## Comparing films with (001) faces by band gap and ionisation energy

Here are 10 films with (001) faces with their band gap and ionisation energy. Every value comes from an r2SCAN calculation run in VASP. For the geometry, an earlier relaxation with PBEsol was used.

<table>
<tr><th>crystal</th><th>crystal structure</th><th>film</th><th>band gap (eV)</th><th>ionisation energy (eV)</th></tr>
<tr><td>AlPO4(001)</td><td>P2_1</td><td>4.5 Å</td><td>6.4</td><td>8.7</td></tr>
<tr><td>BaCl2(001)</td><td>Pnma</td><td>9.4 Å</td><td>6.0</td><td>7.2</td></tr>
<tr><td>NaBr(001)</td><td>rock salt</td><td>11.8 Å</td><td>5.1</td><td>6.7</td></tr>
<tr><td>HfO2(001)</td><td>I4_1/amd</td><td>10.5 Å</td><td>4.2</td><td>6.2</td></tr>
<tr><td>AgAsO2(001)</td><td>C2</td><td>18.9 Å</td><td>2.6</td><td>5.3</td></tr>
<tr><td>LiGaO2(001)</td><td>I4_1/amd</td><td>8.5 Å</td><td>2.1</td><td>5.8</td></tr>
<tr><td>Si(001)</td><td>C2/m</td><td>17.3 Å, H-capped</td><td>1.0</td><td>5.0</td></tr>
<tr><td>GeSnO4(001)</td><td>P-42_1m</td><td>12.2 Å</td><td>0.5</td><td>6.1</td></tr>
<tr><td>AgF(001)</td><td>rock salt</td><td>7.3 Å</td><td>0.4</td><td>5.5</td></tr>
<tr><td>Rh4SbAs3Te4(001)</td><td>–</td><td>12 Å, Sb at the surface</td><td>0.3</td><td>4.9</td></tr>
</table>

AlPO4(001) has the highest ionisation energy in the table, at 8.7 eV, and Rh4SbAs3Te4(001) the lowest, at 4.9 eV. There is a clear tendency here for a larger band gap to come with a higher ionisation energy. Compare AgAsO2(001) with GeSnO4(001). AgAsO2(001) has a larger band gap, 2.6 eV against 0.5 eV, and still its ionisation energy, at 5.3 eV, is lower than that of GeSnO4(001), at 6.1 eV.